This brief covers 6 films with (110) faces. For each, it gives electron affinity, ionisation energy and band gap. The values come from PBEsol+D3(BJ) calculations run in PySCF. All crystal structures come from an earlier relaxation with PBEsol.

| crystal | crystal structure | film | electron affinity (eV) | ionisation energy (eV) | band gap (eV) |
|---|---|---|---|---|---|
| InP(110) | zinc blende | 12.5 Å | 4.119 | 5.20 | 1.08 |
| CsCl(110) | rock salt | 4.9 Å | 1.163 | 5.56 | 4.39 |
| CdSe(110) | zinc blende | 4.3 Å | 3.824 | 5.76 | 1.94 |
| GeS2(110) | I-42d | 9.8 Å | 4.393 | 6.32 | 1.92 |
| AlP(110) | zinc blende | 9.7 Å | 5.016 | 5.93 | 0.91 |
| InAgS2(110) | I-42d | 8.2 Å | 4.696 | 5.88 | 1.18 |

The trend is negative. A larger electron affinity usually comes with a smaller band gap. Compare GeS2(110) with InP(110). The electron affinity of GeS2(110) is larger, at 4.393 eV against 4.119 eV. The band gap of GeS2(110) is larger, at 1.92 eV against 1.08 eV. This breaks the trend.